**Films with (110) faces and their calculated minimum direct gap, electron affinity and ionisation energy**

The minimum direct gap, electron affinity and ionisation energy of 6 films with (110) faces were calculated with PBE+D3(BJ), using GPAW, and are collected in the table. Geometries were taken from a prior relaxation with PBE.

```
crystal     crystal structure    film  minimum direct gap (eV)  electron affinity (eV)  ionisation energy (eV)
InP(110)          zinc blende  12.6 Å                    1.001                     4.2                    5.20
BaS(110)            rock salt  13.7 Å                    1.987                     2.0                    3.85
InSb(110)         zinc blende   4.7 Å                    1.333                     3.8                    4.80
LiZnP(110)       half-Heusler  10.2 Å                    1.317                     3.0                    4.15
HgSe(110)         zinc blende   8.9 Å                    0.629                     4.7                    5.38
CdS(110)          zinc blende  10.5 Å                    1.533                     4.4                    5.97
```

For the majority of entries, a larger electron affinity is accompanied by a higher ionisation energy. HgSe(110) and CdS(110) run counter to this trend. The electron affinity is 4.7 eV for HgSe(110) and 4.4 eV for CdS(110), whereas the ionisation energy is 5.38 eV and 5.97 eV, so that the ionisation energy of HgSe(110) is lower despite its larger electron affinity. The electron affinity ranges from 2.0 eV for BaS(110) to 4.7 eV for HgSe(110).